Below are 9 crystals that contain oxygen. Their density, formation energy and elastic constant C44 come from PBE calculations carried out in VASP.

| crystal | structure | density (g/cm³) | formation energy (eV/atom) | C44 (GPa) |
|---|---|---|---|---|
| HfSi2SnO8 | I-4m2 | 6.062 | -2.635 | 92 |
| TiO2 | P4_2/mnm | 4.139 | -3.040 | 115 |
| GeSnO4 | I-4m2 | 5.619 | -1.524 | 57 |
| CsAg3O2 | P-3m1 | 4.877 | -0.454 | 1 |
| BaNbAsO6 | P312 | 4.903 | -2.291 | 31 |
| GaAuO2 | P6_3/mmc | 9.882 | -1.160 | 29 |
| In2O3 | R-3c | 6.945 | -1.558 | 56 |
| GeSiO3 | cubic perovskite | 5.249 | -1.690 | 187 |
| ScAlO3 | cubic perovskite | 4.112 | -2.860 | 126 |

The formation energy and the elastic constant C44 tend to move in opposite directions: a higher formation energy usually means a lower elastic constant C44. The tendency does not hold for GeSnO4 and BaNbAsO6. Although GeSnO4 has the higher formation energy, -1.524 eV/atom compared with -2.291 eV/atom, its elastic constant C44 of 57 GPa is higher than the 31 GPa of BaNbAsO6.